Elastic constant C11 and transverse speed of sound of crystals of space group P3m1

We ran PET-OMat-S in UPET 0.3.1 on 13 crystals of space group P3m1. What came out is the elastic constant C11 and transverse speed of sound you see in the table.

| crystal | C11 (GPa) | transverse speed of sound (km/s) |
|---|---|---|
| InCuSn | 51.85 | 0.9 |
| InAgAu4Sn6 | 68.64 | 1.0 |
| SiGe2Pb3 | 76.36 | 1.9 |
| Zn5HgS6 | 102.39 | 2.6 |
| Al4SbAs3 | 107.29 | 3.0 |
| AlNiCu | 200.15 | 2.8 |
| HfTa2CrN4 | 262.34 | 2.2 |
| CrWP2 | 287.35 | 3.8 |
| NbWMo2Si2C2 | 334.72 | 3.6 |
| TiCoN2 | 342.97 | 3.3 |
| Cu2RhIr | 367.91 | 2.6 |
| TaNbCr2C2 | 410.24 | 3.3 |
| Ta3Nb5C8 | 432.93 | 3.1 |

Now compare the transverse speed of sound with the elastic constant C11. A higher transverse speed of sound mostly comes with a higher elastic constant C11. Here's an exception. The transverse speed of sound of CrWP2, 3.8 km/s, is higher than the 3.1 km/s of Ta3Nb5C8. Even so, the elastic constant C11 of CrWP2 is lower: 287.35 GPa, where Ta3Nb5C8 has 432.93 GPa. Same thing with Al4SbAs3 and Cu2RhIr. Look at transverse speed of sound first. Al4SbAs3 is at 3.0 km/s and Cu2RhIr is at 2.6 km/s, so Al4SbAs3 has the higher transverse speed of sound. Now elastic constant C11. Al4SbAs3 is at 107.29 GPa and Cu2RhIr is at 367.91 GPa. So the elastic constant C11 of Al4SbAs3 is lower. Which crystal has the highest transverse speed of sound? That's CrWP2, at 3.8 km/s. The lowest belongs to InCuSn, at 0.9 km/s. A caveat. Not all of these crystals may be makeable. This kind of calculation does not say. Some are known only on paper.